Calculations with PBE in SIESTA 5.4.2 supplied the volume per atom and density for the 8 crystals of two elements listed here. The mean atomic mass is included for reference. It depends only on the formula and not on any calculation.

| crystal | structure | mean atomic mass (u) | volume per atom (Å³) | density (g/cm³) |
|---|---|---|---|---|
| Li3Zn2 | R-3m | 30.32 | 14.885 | 3.382 |
| Ni2Cu3 | C2/m | 61.60 | 11.410 | 8.966 |
| NbPb2 | P6_222 | 169.10 | 24.076 | 11.663 |
| SiO2 | P6_3/mmc | 20.03 | 17.668 | 1.882 |
| NaS | zinc blende | 27.52 | 32.153 | 1.421 |
| Y2Cl3 | C2/m | 56.83 | 27.542 | 3.426 |
| InTe | I4/mcm | 121.21 | 34.142 | 5.895 |
| NiBi | NiAs type | 133.84 | 20.019 | 11.101 |

Among these crystals, InTe has the largest volume per atom, at 34.142 Å³, and Ni2Cu3 the smallest, at 11.410 Å³. Knowing the volume per atom of one of these crystals says little about its mean atomic mass.